Results for sheets that contain cadmium: electron affinity, minimum direct gap and ionisation energy

The following table gives 6 sheets that contain cadmium together with their electron affinity, minimum direct gap and ionisation energy, as obtained from HSE06@PBE calculations run in GPAW 26.7.0. Before these calculations, the structures had been relaxed with another method, rev-vdW-DF2.

```
crystal           form  electron affinity (eV)  minimum direct gap (eV)  ionisation energy (eV)
CdMoTeO6      2 layers                    4.45                     4.66                   8.944
CdSnCl4       2 layers                    3.50                     4.24                   7.352
CdPbBr4       2 layers                    3.67                     4.04                   7.319
CdH2O2    single layer                    1.90                     3.88                   5.785
CdSnP2S6      3 layers                    3.72                     2.34                   5.966
CdPTe3    single layer                    4.01                     1.41                   5.424
```

Crystals with a larger minimum direct gap tend to have a higher ionisation energy as well, although the trend is not strict. Look at CdH2O2 and CdSnP2S6 to see that the rule is not strict: CdH2O2 has a larger minimum direct gap (3.88 eV against 2.34 eV), but a lower ionisation energy (5.785 eV against 5.966 eV). At one end of the range is CdMoTeO6, whose minimum direct gap is largest in the table at 4.66 eV, and at the other end is CdPTe3, whose minimum direct gap is smallest, at 1.41 eV.